## Distance to the site's neighbours, change in volume per atom and maximum gap near the Fermi level for a set of point defects in crystals that contain gallium

VASP calculations at the r2SCAN level gave the distance to the site's neighbours, change in volume per atom and maximum gap near the Fermi level of 18 point defects in crystals that contain gallium shown in the table.

```
crystal     crystal structure                      defect  mean distance to neighbours (Å)  change in volume (%)  max. gap near the Fermi level (eV)
GaInN2                   P3m1   O-doped, cell of 36 atoms                             2.16                   0.9                                 0.3
Ga2InAs3                 Pmm2                     8.33% C                             2.06                  -5.0                                 0.3
AlGa2InSb4               Pmm2                    12.5% Ge                             2.56                  -2.8                                 0.4
GaInAsP                   R3m  Ge-doped, cell of 32 atoms                             2.44                   0.3                                 0.4
Ga2HgSe4                  I-4                      25% Bi                             2.78                   8.1                                 0.5
AlGaIn2N4                 I-4                      25% Cd                             2.25                   0.8                                 0.9
AlGaCu2O4               P-3m1  Sn-doped, cell of 32 atoms                             2.07                   4.1                                 1.0
Ga7Te10                   R32  Cl-doped, cell of 34 atoms                             2.86                  -0.1                                 1.0
Ga2AsP                     Cm                    12.5% Si                             2.38                  -0.2                                 1.1
Al4GaAs5                   Cm                      25% Cd                             2.63                   4.0                                 1.4
AlGaAsP                   R3m  Ge-doped, cell of 28 atoms                             2.43                   0.4                                 1.6
AlGa3P4                    Cm  Si-doped, cell of 32 atoms                             2.38                   0.7                                 1.7
GaN                  wurtzite  Zr-doped, cell of 36 atoms                             2.06                   3.1                                 2.3
Sc3Al2GaN6                 Cm                     5.56% O                             2.05                  -0.6                                 2.5
Al2Ga2SnO8               C2/m                    6.25% Cl                             2.47                   7.3                                 2.8
ZnGa2S4                   I-4  Si-doped, cell of 35 atoms                             2.25                   0.8                                 2.8
GaAlN2                     Cm                      25% Si                             1.78                  -0.7                                 3.5
Ba2TaGaO6               Fm-3m  La-doped, cell of 40 atoms                             2.77                  -0.7                                 4.4
```

Ga2InAs3 with 8.33% C and Sc3Al2GaN6 with 5.56% O differ little in distance to the site's neighbours (2.06 Å against 2.05 Å) but clearly in maximum gap near the Fermi level (0.3 eV against 2.5 eV). No clear relation between the distance to the site's neighbours and the maximum gap near the Fermi level can be seen in this table. Of the crystals in the table, 5 contain indium. Their mean maximum gap near the Fermi level is 0.5 eV, while that of the others is 2.0 eV.